# Computed lattice parameter a and formation energy of crystals of space group P6_3mc that contain gallium

Listed below are 10 crystals of space group P6_3mc that contain gallium together with their lattice parameter a and formation energy. The values come from PBE+U calculations performed in VASP. Unlike the other columns, the mean atomic mass is obtained from the formula rather than from the calculations.

<table>
<tr><th>crystal</th><th>a (Å)</th><th>formation energy (eV/atom)</th><th>mean atomic mass (u)</th></tr>
<tr><td>Eu8Ga3Co</td><td>10.88</td><td>−0.154</td><td>123.65</td></tr>
<tr><td>Eu3Dy5Ga3Co</td><td>10.25</td><td>−0.234</td><td>128.04</td></tr>
<tr><td>Gd8Ga3Co</td><td>10.17</td><td>−0.330</td><td>127.18</td></tr>
<tr><td>Eu3Ho5MnGa3</td><td>10.11</td><td>−0.178</td><td>128.72</td></tr>
<tr><td>Eu3Ho5Ga3Fe</td><td>10.08</td><td>−0.218</td><td>128.80</td></tr>
<tr><td>Li4Eu4GaSn3</td><td>9.82</td><td>−0.449</td><td>88.45</td></tr>
<tr><td>Na3Eu3GaAs4</td><td>9.65</td><td>−0.826</td><td>81.30</td></tr>
<tr><td>LiEuGa</td><td>9.65</td><td>−0.246</td><td>76.21</td></tr>
<tr><td>Na3Gd3GaAs4</td><td>9.51</td><td>−0.731</td><td>82.74</td></tr>
<tr><td>Gd3Ga4Cu8</td><td>8.84</td><td>−0.334</td><td>83.93</td></tr>
</table>

A larger lattice parameter a usually goes with a higher formation energy in this table. The trend does not hold for Na3Eu3GaAs4 and Gd3Ga4Cu8. Although the lattice parameter a of Na3Eu3GaAs4 is larger (9.65 Å compared with 8.84 Å), its formation energy of −0.826 eV/atom is lower than the −0.334 eV/atom of Gd3Ga4Cu8.